Here are 11 films that contain oxygen with their band gap, electron affinity and ionisation energy. Every value comes from a HISS calculation in the unnamed plane-wave code. We used structures already relaxed with HSE06 and did not relax them again.

<table>
<tr><th>crystal</th><th>crystal structure</th><th>film</th><th>band gap (eV)</th><th>electron affinity (eV)</th><th>ionisation energy (eV)</th></tr>
<tr><td>Pb3O4(100)</td><td>Pbam</td><td>17.0 Å</td><td>2.611</td><td>4.3</td><td>6.940</td></tr>
<tr><td>AlAgO2(10-10)</td><td>P6_3/mmc</td><td>10.0 Å</td><td>3.227</td><td>3.1</td><td>6.285</td></tr>
<tr><td>SrCa4O5(010)</td><td>C2/m</td><td>3.4 Å</td><td>3.940</td><td>1.1</td><td>4.995</td></tr>
<tr><td>Li2O(311)</td><td>antifluorite</td><td>5.5 Å</td><td>4.050</td><td>1.0</td><td>5.050</td></tr>
<tr><td>TeO2(100)</td><td>P2_12_12_1</td><td>8.6 Å</td><td>4.322</td><td>3.6</td><td>7.893</td></tr>
<tr><td>GeO2(10-11)</td><td>P3_121</td><td>6.9 Å</td><td>4.334</td><td>5.2</td><td>9.562</td></tr>
<tr><td>Ba2CuP2O8(001)</td><td>C2/m</td><td>19.8 Å</td><td>4.677</td><td>2.7</td><td>7.370</td></tr>
<tr><td>ScVO4(001)</td><td>I4_1/a</td><td>5.3 Å</td><td>5.468</td><td>4.2</td><td>9.677</td></tr>
<tr><td>ZnSiO3(11-20)</td><td>R-3</td><td>9.5 Å</td><td>5.780</td><td>3.2</td><td>8.942</td></tr>
<tr><td>ZrO2(110)</td><td>P2_1/c</td><td>7.3 Å</td><td>6.185</td><td>1.5</td><td>7.658</td></tr>
<tr><td>BaMoO4(001)</td><td>I4_1/a</td><td>6.3 Å</td><td>6.416</td><td>2.2</td><td>8.568</td></tr>
</table>

The highest ionisation energy belongs to ScVO4(001), at 9.677 eV, and the lowest ionisation energy to SrCa4O5(010), at 4.995 eV. Crystals with a higher ionisation energy tend to have a larger band gap as well, though not in every case. GeO2(10-11) breaks this: its ionisation energy is higher than that of ZrO2(110), 9.562 eV against 7.658 eV, yet its band gap is smaller, 4.334 eV against 6.185 eV. ScVO4(001) and BaMoO4(001) likewise go against the tendency. Although ScVO4(001) has a higher ionisation energy than BaMoO4(001) (9.677 eV and 8.568 eV), the band gap of ScVO4(001) is smaller (5.468 eV and 6.416 eV).